The table below holds 11 crystals that contain antimony. Its columns give the elastic constant C33, elastic constant C13 and transverse speed of sound. The values come from calculations with MACE-MPA-0 in MACE 0.3.16. The calculations treat all these crystals alike. They do not reveal whether each can be made. Some exist only on paper.

| crystal | C33 (GPa) | C13 (GPa) | transverse speed of sound (km/s) |
|---|---|---|---|
| AlSbO4 (I-4) | 30.69 | 14 | 1.995 |
| GaIn3Sb2As2 (P3m1) | 88.96 | 25 | 1.934 |
| BaCo2SbAsO8 (R3) | 55.44 | 33 | 2.345 |
| LaLuBiSb (R3m) | 77.75 | 38 | 1.901 |
| GeSb2Te2Se2 (R-3m) | 56.00 | 38 | 1.350 |
| BaTiNi2Sb2 (R3m) | 101.20 | 40 | 2.347 |
| LiSn2SbO6 (R3) | 137.16 | 41 | 2.618 |
| PbSb2O6 (P-31m) | 96.76 | 46 | 2.561 |
| PbSbPO6 (P312) | 131.83 | 48 | 2.860 |
| B6Sb (R-3m) | 265.64 | 85 | 4.539 |
| Li2TaSbO6 (R-3) | 247.29 | 89 | 3.903 |

The range of the transverse speed of sound runs from 1.350 km/s for GeSb2Te2Se2 to 4.539 km/s for B6Sb. The transverse speed of sound and the elastic constant C33 tend to go together. A higher transverse speed of sound mostly comes with a higher elastic constant C33. One exception is AlSbO4 against LaLuBiSb. AlSbO4 has the higher transverse speed of sound (1.995 km/s against 1.901 km/s). Yet its elastic constant C33 is lower: 30.69 GPa against 77.75 GPa. Likewise, compare BaCo2SbAsO8 with GaIn3Sb2As2. The transverse speed of sound of BaCo2SbAsO8 is 2.345 km/s, and that of GaIn3Sb2As2 is 1.934 km/s. The higher transverse speed of sound belongs to BaCo2SbAsO8. The elastic constant C33 of BaCo2SbAsO8 is nevertheless lower, with 55.44 GPa against 88.96 GPa.